Below are calculated values for 10 chlorine-doped crystals. The table gives the maximum gap near the Fermi level and substitution energy, computed with PBE+D3(BJ) in VASP 6.6.1.

| crystal | crystal structure | defect | max. gap near the Fermi level (eV) | substitution energy (eV) |
|---|---|---|---|---|
| WSeS | P6_3mc | Cl-doped, cell of 24 atoms | 0.41 | 1.01 |
| SnSeS | P3m1 | Cl-doped, cell of 27 atoms | 0.73 | -0.41 |
| Mo4TeSeS6 | P3m1 | Cl-doped, cell of 36 atoms | 0.34 | 1.23 |
| MoS2 | P6_3/mmc | Cl-doped, +3.6% biaxial strain in the (0001) plane, cell of 24 atoms | 0.29 | 1.13 |
| MnPbI4 | R-3m | Cl-doped, cell of 24 atoms | 1.31 | -0.37 |
| TeI | – | Cl-doped, sheet, cell of 32 atoms | 0.77 | -0.16 |
| PtSn3Se2S6 | Cm | Cl-doped, cell of 24 atoms | 0.81 | -0.24 |
| HfSnS4 | P3m1 | Cl-doped, cell of 24 atoms | 0.97 | -0.19 |
| CrO3 | Ama2 | Cl-doped, cell of 32 atoms | 0.99 | 0.73 |
| ZnSn3O4 | Pmm2 | Cl-doped, cell of 32 atoms | 0.26 | 1.83 |

The substitution energy and the maximum gap near the Fermi level tend to move in opposite directions. A higher substitution energy usually comes with a smaller maximum gap near the Fermi level. Cl-doped CrO3 and Cl-doped SnSeS break the tendency. With 0.73 eV, Cl-doped CrO3 has a higher substitution energy than Cl-doped SnSeS, which has -0.41 eV. Yet the maximum gap near the Fermi level of Cl-doped CrO3, 0.99 eV, is larger than that of Cl-doped SnSeS, 0.73 eV. Of all crystals in the table, Cl-doped ZnSn3O4 has the highest substitution energy and Cl-doped SnSeS the lowest.

The defect energies are for neutral defects. Atoms are exchanged with the pure elements.